Crystals that contain vanadium: formation energy, maximum atomic spin moment and volume per atom

Listed here are 8 crystals that contain vanadium with their formation energy, maximum atomic spin moment and volume per atom. The values come from calculations with r2SCAN, run in the unnamed code. Mean atomic masses in the table come directly from the formulas, not from the calculations.

<table>
<tr><th>crystal</th><th>mean atomic mass (u)</th><th>formation energy (eV/atom)</th><th>max. spin moment of an atom (μB)</th><th>volume per atom (Å³)</th></tr>
<tr><td>TiNb2VO8 (Cmm2)</td><td>34</td><td>-2.95</td><td>1.784</td><td>11.138</td></tr>
<tr><td>Mg3VO4 (Pm-3m)</td><td>23</td><td>-2.76</td><td>2.152</td><td>9.502</td></tr>
<tr><td>HfV3Co4 (Im-3m)</td><td>71</td><td>-0.17</td><td>1.430</td><td>13.029</td></tr>
<tr><td>NbVO4 (P2_1)</td><td>35</td><td>-2.81</td><td>1.486</td><td>11.044</td></tr>
<tr><td>Ca3VO4 (Pm-3m)</td><td>29</td><td>-2.90</td><td>2.336</td><td>12.736</td></tr>
<tr><td>Hf2TiVO8 (Cm)</td><td>49</td><td>-3.30</td><td>0.745</td><td>13.046</td></tr>
<tr><td>Zr3VO8 (Pm-3m)</td><td>38</td><td>-3.27</td><td>0.989</td><td>10.475</td></tr>
<tr><td>HfVS4 (P2_1/m)</td><td>60</td><td>-1.28</td><td>1.169</td><td>18.352</td></tr>
</table>

A higher mean atomic mass goes, on the whole, with a smaller maximum atomic spin moment. HfV3Co4 runs against this tendency: its mean atomic mass of 71 u is higher than that of Hf2TiVO8 (49 u), yet its maximum atomic spin moment, 1.430 μB, is larger than the 0.745 μB of Hf2TiVO8. Of the crystals listed, Ca3VO4 has the largest maximum atomic spin moment, 2.336 μB, and Hf2TiVO8 the smallest, 0.745 μB.